The table below collects the Debye temperature, minimum optical phonon frequency and elastic constant C13 for 11 crystals of space group P4/mmm that contain selenium, computed with LDA in CP2K. The mean atomic mass column isn't a calculated result, since it simply follows from the formula.

```
crystal      elastic Debye temperature (K)  min. optical phonon at Γ (cm⁻¹)  mean atomic mass (u)  C13 (GPa)
SnPb3Te3Se                          207.38                              −39                   150        6.3
CdHgTeSe                            205.15                               22                   130       42.2
HgGeTeSe                            215.62                             −126                   120       34.3
CdSnTeSe                            224.49                              −37                   109       26.4
GeSnTeSe                            271.66                             −109                    99        6.6
ZnSnTeSe                            236.43                              −96                    98       27.7
Ge2Sn2TeSe3                         278.17                             −108                    93        8.5
Zn2Sn2TeSe3                         255.95                              −74                    92       27.2
Ge2TeSe                             324.46                             −110                    88        1.2
GaInSe2                             239.83                               52                    86       42.0
Ge2SeS                              386.55                             −120                    64        7.3
```

Most of the time, the crystal with the higher mean atomic mass is the one with the lower Debye temperature. Take Ge2Sn2TeSe3 and GaInSe2, though. The mean atomic mass of Ge2Sn2TeSe3 is higher, 93 u to 86 u, but its Debye temperature, at 278.17 K, is higher than the 239.83 K of GaInSe2. If we take just the 5 crystals that contain germanium, their Debye temperature averages 295.29 K, against 228.21 K for the other crystals. Quick point about the phonon table. Negative entries stand for imaginary frequencies, so any row with one belongs to a structure that isn't stable in this arrangement. These are calculations, so they do not show whether every crystal here can be made. A few exist only on paper.